Results for crystals of space group P4/mmm: c-axis Drude plasma energy and product of resistivity and mean free path

For 12 crystals of space group P4/mmm, the c-axis Drude plasma energy and product of resistivity and mean free path given here were obtained from calculations with r2SCAN, performed in the unnamed plane-wave code.

| crystal | c-axis Drude plasma energy (eV) | resistivity × mean free path (×10⁻¹⁶ Ω m²) |
|---|---|---|
| Ti3AlRu2 | 3.1 | 16.711 |
| Ti2CuW | 4.3 | 8.508 |
| TaNbAg2 | 5.2 | 6.903 |
| AlRh2W | 5.3 | 13.941 |
| TaAl2W | 6.3 | 8.575 |
| TiTaC2 | 6.4 | 9.401 |
| NbMo | 6.6 | 7.354 |
| TaW2Mo | 6.9 | 10.468 |
| NbMo2 | 7.2 | 7.574 |
| InAg2Ge | 7.4 | 9.499 |
| In2Pd | 7.5 | 10.816 |
| TaNb3 | 8.7 | 4.399 |

The largest product of resistivity and mean free path in the table belongs to Ti3AlRu2, with 16.711 ×10⁻¹⁶ Ω m². The smallest product of resistivity and mean free path is that of TaNb3, with 4.399 ×10⁻¹⁶ Ω m². The values given here reveal no systematic dependence of the product of resistivity and mean free path on the c-axis Drude plasma energy. A comparison of averages gives a mean product of resistivity and mean free path of 13.076 ×10⁻¹⁶ Ω m² for the 3 crystals that contain aluminium, against 8.325 ×10⁻¹⁶ Ω m² for all other entries.